Below are ionisation energy, electron affinity and surface energy of 10 films with (001) faces. They come from HSE06 calculations run in the unnamed plane-wave code.

| crystal | crystal structure | film | ionisation energy (eV) | electron affinity (eV) | surface energy (J/m²) |
|---|---|---|---|---|---|
| GeN2(001) | Pa-3 | 7.0 Å | 5.5 | 3.3 | 1.85 |
| TaGaO4(001) | P2/c | 9.9 Å | 8.0 | 3.4 | 1.44 |
| NbGaO4(001) | P2/c | 9.9 Å | 8.0 | 3.7 | 1.26 |
| LaAs2(001) | P2_1/c | 15.2 Å | 3.8 | 3.2 | 1.00 |
| SrCoGe2O6(001) | C2/c | 5.3 Å | 6.7 | 2.9 | 0.99 |
| CuWO4(001) | P2/c | 10.0 Å | 8.7 | 5.7 | 0.87 |
| ScVO4(001) | I4_1/a | 13.2 Å | 8.9 | 4.8 | 0.52 |
| AlSiP3(001) | Pnma | 6.1 Å | 5.6 | 3.7 | 0.43 |
| Sr5TeSe4(001) | I4/m | 6.3 Å | 5.1 | 1.9 | 0.32 |
| ZnMoO4(001) | P2/c | 4.9 Å | 8.9 | 4.0 | 0.30 |

The mean ionisation energy is 8.2 eV among the 6 crystals that contain oxygen. It is 5.0 eV among the others. Crystals with a higher ionisation energy mostly have a larger electron affinity as well. SrCoGe2O6(001) and GeN2(001) go against the tendency. The ionisation energy is higher for SrCoGe2O6(001), at 6.7 eV against 5.5 eV. Its electron affinity is still smaller, at 2.9 eV against 3.3 eV.